The table below gives the net spin moment per atom, density of states near the Fermi level and energy above the bulk of 7 sheets that contain sulfur, calculated with rev-vdW-DF2 in VASP 6.6.1.

```
crystal            form  net moment per atom (μB)  DOS within 0.2 eV of the Fermi level (states/eV per atom)  energy above the bulk (J/m²)
HfCrTe2S2  single layer                      0.42                                                        0.4                          0.41
TiMnS2Br2  single layer                      0.81                                                        0.5                          0.29
VS2            2 layers                      0.28                                                        0.5                          0.42
NbCrSe2S2  single layer                      0.41                                                        0.5                          0.41
TiCrS4         2 layers                      0.35                                                        0.3                          0.42
Ga2FeS4    single layer                      0.54                                                        0.6                          0.27
MnGa2S4    single layer                      0.60                                                        0.3                          0.40
```

Among the crystals that contain chromium, of which there are 3, the energy above the bulk averages 0.41 J/m². The rest of the table averages 0.34 J/m². A higher energy above the bulk usually goes with a smaller net spin moment per atom in this table. This is a tendency, and it has exceptions. TiMnS2Br2 and Ga2FeS4 run against this: TiMnS2Br2 has the higher energy above the bulk (0.29 J/m² against 0.27 J/m²), yet its net spin moment per atom is larger (0.81 μB against 0.54 μB).